**Bulk modulus, Debye temperature, mean nearest-neighbour distance and Poisson's ratio of crystals of space group C2/m**

The table holds calculated bulk modulus, Debye temperature, mean nearest-neighbour distance and Poisson's ratio. It covers 14 crystals of space group C2/m. The calculations used SevenNet-0 in SevenNet 0.13.0.

```
crystal       bulk modulus (GPa)  elastic Debye temperature (K)  mean nearest-neighbour distance (Å)  Poisson's ratio
Li3AlGa2S6                 51.74                          393.6                                2.487             0.26
Al4SiO8                   177.06                          825.0                                1.780             0.27
Hf6TaNbC8                 264.64                          492.8                                2.290             0.27
Cd2Pb3Te2Se3               39.42                          166.1                                2.919             0.30
TiV2CrO8                   81.19                          452.9                                1.793             0.30
HfTi2WC4                  266.78                          503.5                                2.184             0.32
Mg5HgO6                   149.72                          492.2                                2.128             0.33
Ga2In2SiO8                152.84                          472.3                                1.866             0.33
ZrNbSi4                   145.06                          413.5                                2.548             0.35
AlInCu2O4                 139.93                          418.7                                1.911             0.35
HfTa2W4N7                 295.43                          349.6                                2.122             0.38
LiInO                      52.10                          230.6                                2.032             0.38
BaSrO4                     49.00                          207.9                                1.871             0.39
LuAg2RuO4                 124.83                          260.2                                2.111             0.39
```

The largest mean nearest-neighbour distance belongs to Cd2Pb3Te2Se3, at 2.919 Å. The smallest mean nearest-neighbour distance belongs to Al4SiO8, at 1.780 Å. In this table the Debye temperature and the mean nearest-neighbour distance show no clear relation. Compare ZrNbSi4 and AlInCu2O4. Debye temperature: 413.5 K and 418.7 K. Mean nearest-neighbour distance: 2.548 Å and 1.911 Å. Similar Debye temperature, different mean nearest-neighbour distance.